The degree of spin polarisation near the Fermi level and net spin moment per atom of 10 crystals of four elements were computed with LDA in Quantum ESPRESSO. The table collects the results. Before these calculations, the structures were relaxed with PBE. The mean atomic mass follows directly from the formula and was not calculated. These calculations do not show whether all of these crystals can be made. Some exist only on paper.

| crystal | mean atomic mass (u) | degree of spin polarisation (%) | net moment per atom (μB) |
|---|---|---|---|
| MnCoPd3Pt3 (Pmm2) | 127.3 | 38.8 | 0.951 |
| HfCoNiSi2 (I-4m2) | 70.5 | 1.1 | 0.021 |
| BaRu2PbO6 (I-42m) | 64.3 | 3.3 | 0.270 |
| SrRu2PbO6 (I-42m) | 59.3 | 18.7 | 0.242 |
| Sr2PdIrO6 (I4/m) | 57.0 | 9.8 | 0.199 |
| Fe3Co3AsP2 (Pm) | 53.5 | 74.9 | 0.693 |
| BaSrRu2O6 (Imm2) | 52.3 | 4.5 | 0.297 |
| Sr2CoIrO6 (I4/m) | 52.2 | 44.8 | 0.577 |
| Sr2NbRuO6 (I4/m) | 46.5 | 48.9 | 0.080 |
| CoCuGe2O6 (R3) | 36.4 | 99.8 | 0.400 |

The highest degree of spin polarisation near the Fermi level in the table is that of CoCuGe2O6, 99.8 %. The lowest is that of HfCoNiSi2, 1.1 %. The degree of spin polarisation near the Fermi level tends to fall as the mean atomic mass rises.

For MnCoPd3Pt3 and BaSrRu2O6 the order is not as expected. MnCoPd3Pt3 has a higher mean atomic mass (127.3 u against 52.3 u) and a higher degree of spin polarisation near the Fermi level (38.8 % against 4.5 %). The 5 crystals that contain cobalt have a mean degree of spin polarisation near the Fermi level of 51.9 %. The others have a mean of 17.0 %. The mean atomic mass of BaSrRu2O6 (52.3 u) is close to that of Sr2CoIrO6 (52.2 u). The degree of spin polarisation near the Fermi level, however, is 4.5 % for BaSrRu2O6 and 44.8 % for Sr2CoIrO6.